Table of minimum optical phonon frequency, mean nearest-neighbour distance and maximum zone-centre phonon frequency without LO shift for crystals that contain gallium

For 14 crystals that contain gallium we calculated the minimum optical phonon frequency, mean nearest-neighbour distance and maximum zone-centre phonon frequency without LO shift with PET-OMAD-S, using UPET, and the results are collected in the following table.

| crystal | structure | min. optical phonon at Γ (cm⁻¹) | mean nearest-neighbour distance (Å) | max. phonon at Γ, no LO shift (cm⁻¹) |
|---|---|---|---|---|
| YGa5N6 | P2/m | −53 | 2.0987 | 663.28 |
| Sc7GaN8 | Cmmm | 95 | 2.2077 | 654.43 |
| Ga4BAs5 | R3m | 44 | 2.3305 | 619.11 |
| GaInN2 | P-4m2 | 140 | 2.0158 | 607.27 |
| Ga2BSb3 | P3m1 | 39 | 2.4524 | 540.17 |
| Ga3In2As3N2 | Imm2 | 44 | 2.2829 | 482.94 |
| GaMoSi | P3_212 | 113 | 2.5734 | 348.09 |
| AlGa3Sb4 | P3m1 | 35 | 2.6473 | 313.01 |
| Ta3Ga2 | P4/mbm | 77 | 2.5486 | 304.95 |
| AlGaCu6 | Pmm2 | 108 | 2.5574 | 296.25 |
| ScTiGa2 | Pmm2 | −43 | 2.7612 | 279.45 |
| ZnGaCu | Pmmm | 56 | 2.4730 | 262.36 |
| GaIn2As3 | Imm2 | 49 | 2.5168 | 243.47 |
| BaGa2 | P4/nmm | 64 | 2.9313 | 167.17 |

The mean nearest-neighbour distance spans from 2.0158 Å for GaInN2 to 2.9313 Å for BaGa2. As a rule of thumb for this table, the maximum zone-centre phonon frequency without LO shift is lower in crystals whose mean nearest-neighbour distance is larger.

The tendency does not hold everywhere. Compare GaMoSi and ZnGaCu: the mean nearest-neighbour distance is 2.5734 Å for GaMoSi and 2.4730 Å for ZnGaCu, while the maximum zone-centre phonon frequency without LO shift is 348.09 cm⁻¹ for GaMoSi and 262.36 cm⁻¹ for ZnGaCu, so the maximum zone-centre phonon frequency without LO shift of GaMoSi is higher. AlGa3Sb4 and GaIn2As3 are another exception: AlGa3Sb4 has the larger mean nearest-neighbour distance (2.6473 Å against 2.5168 Å), yet its maximum zone-centre phonon frequency without LO shift is higher, at 313.01 cm⁻¹ compared with 243.47 cm⁻¹.

In the table, a negative phonon frequency stands for an imaginary one. An imaginary frequency means that the structure is not stable in this form.